## Computed distance to the site's neighbours and change in volume per atom for point defects in crystals that contain oxygen

Below are 9 point defects in crystals that contain oxygen with their distance to the site's neighbours and change in volume per atom. The values come from calculations with CHGNet 0.3.0, run in the chgnet package.

```
crystal  crystal structure                      defect  mean distance to neighbours (Å)  change in volume (%)
Ga2O3                 C2/m                    12.5% Hg                             2.14                  5.55
ZrO2                Pca2_1                     12.5% F                             2.29                  2.35
RuO2                rutile                       25% N                             1.92                  2.08
LiNbO3                 R3c                      25% Mn                             2.22                  1.93
GeO2                P3_121   V-doped, cell of 27 atoms                             1.78                  1.49
LaYO3                 P3m1                    16.7% Ca                             2.33                  0.79
ZnO               wurtzite  Cr-doped, cell of 48 atoms                             2.09                  0.59
MgZnO2                P3m1  Ni-doped, cell of 36 atoms                             2.01                  0.02
Mg4ZnO5               C2/m                    12.5% Li                             2.17                 -1.00
```

Of these crystals, Ga2O3 with 12.5% Hg has the largest change in volume per atom, at 5.55 %. Mg4ZnO5 with 12.5% Li has the smallest change in volume per atom, at -1.00 %. The change in volume per atom does not follow the distance to the site's neighbours in any clear way. The 3 crystals that contain zinc have a mean change in volume per atom of -0.13 %. The rest average 2.37 %.